A table of volume per atom and density for crystals of space group I-4m2

Using MACE-MPA-0 in MACE 0.3.16, we calculated the volume per atom and density of 14 crystals of space group I-4m2, and the results are listed below. The column for mean atomic mass is taken from the formula of each crystal, not from the calculations.

```
crystal     volume per atom (Å³)  mean atomic mass (u)  density (g/cm³)
Hf2SiGeO8                  11.44                 48.81             7.08
LaTaSi2O8                  12.10                 42.00             5.76
Zn4CuO5                    12.35                 40.51             5.45
B8Sb4As3P                  15.75                 51.83             5.47
CsKBrNO8                   19.14                 32.83             2.85
BaNiCuP2                   19.25                 64.30             5.55
BaLiGaP2                   21.93                 55.19             4.18
Si5Sn                      22.71                 43.19             3.16
Li2InSbSe4                 22.72                 70.79             5.18
SiGe5                      22.75                 65.21             4.76
GaInAsP                    25.18                 72.61             4.79
ScGeSbSe4                  25.25                 79.32             5.22
GaIn2As3                   27.76                 87.35             5.22
RbKSeBr6                   35.20                 75.88             3.58
```

For volume per atom, the extremes are RbKSeBr6 (35.20 Å³), with the largest value, and Hf2SiGeO8 (11.44 Å³), with the smallest value. In most cases, the crystals with a larger volume per atom also show a higher mean atomic mass.

Exceptions exist. For CsKBrNO8, the volume per atom is 19.14 Å³ and the mean atomic mass 32.83 u, for Hf2SiGeO8 they are 11.44 Å³ and 48.81 u, so the volume per atom of CsKBrNO8 is larger while its mean atomic mass is lower. Despite nearly matching volume per atom (19.14 Å³ for CsKBrNO8, 19.25 Å³ for BaNiCuP2), the two differ clearly in mean atomic mass, with 32.83 u and 64.30 u.